Calculated maximum zone-centre phonon frequency without LO shift and elastic constant C11 for crystals that contain cobalt

We have now calculated the maximum zone-centre phonon frequency without LO shift and elastic constant C11 for 20 crystals that contain cobalt, using PET-OMat-S in UPET, and the results are collected in the table. The mean atomic mass in the table follows from the formula alone, so no calculation was needed for it.

| crystal | max. phonon at Γ, no LO shift (cm⁻¹) | C11 (GPa) | mean atomic mass (u) |
|---|---|---|---|
| Co3NiPt4 (Im-3m) | 222 | 102.50 | 127.0 |
| GaCoW2 (Heusler) | 226 | 121.42 | 124.1 |
| Co6Ir (R-3) | 234 | 316.15 | 78.0 |
| FeCoPt2 (R-3m) | 244 | 328.69 | 126.2 |
| Fe2CoNi2 (I4mm) | 245 | 172.95 | 57.6 |
| FeCo8 (I4/mmm) | 249 | 316.78 | 58.6 |
| CoNiMo (P3m1) | 250 | 276.02 | 71.2 |
| FeCo2Ni (I4/mmm) | 263 | 232.56 | 58.1 |
| Fe2CoNi (I-4m2) | 296 | 196.65 | 57.3 |
| Co3Ni3RuGe (R3) | 301 | 210.43 | 65.8 |
| AlCo2Cu (P3m1) | 322 | 233.32 | 52.1 |
| Co2PtSi3 (P4/mmm) | 331 | 248.06 | 66.2 |
| Ta2NbCo8Mo (P3m1) | 364 | 368.67 | 85.2 |
| Mn2Al3Co (P4/mmm) | 365 | 307.24 | 41.6 |
| Li4ZnIn2Co (R3m) | 374 | 92.26 | 47.7 |
| TaCo4W (F-43m) | 376 | 368.18 | 100.1 |
| V2CoIrSi8 (R3m) | 392 | 190.19 | 48.1 |
| ScAl8Co4 (I4/mmm) | 416 | 266.71 | 38.2 |
| ZrCoNiSi2 (I-4m2) | 483 | 244.70 | 53.0 |
| MgCoO2 (P3m1) | 511 | 177.64 | 28.8 |

None of the other crystals reaches the maximum zone-centre phonon frequency without LO shift of MgCoO2, which is 511 cm⁻¹, and none goes below that of Co3NiPt4, which is 222 cm⁻¹. As a rough rule here, the higher the maximum zone-centre phonon frequency without LO shift, the lower the mean atomic mass. A case that breaks the pattern is TaCo4W next to Fe2CoNi2. Its maximum zone-centre phonon frequency without LO shift is higher, 376 cm⁻¹ compared with 245 cm⁻¹, and still its mean atomic mass is higher, 100.1 u compared with 57.6 u. Li4ZnIn2Co and TaCo4W have almost the same maximum zone-centre phonon frequency without LO shift (374 cm⁻¹ and 376 cm⁻¹), but their mean atomic mass differs clearly, 47.7 u against 100.1 u.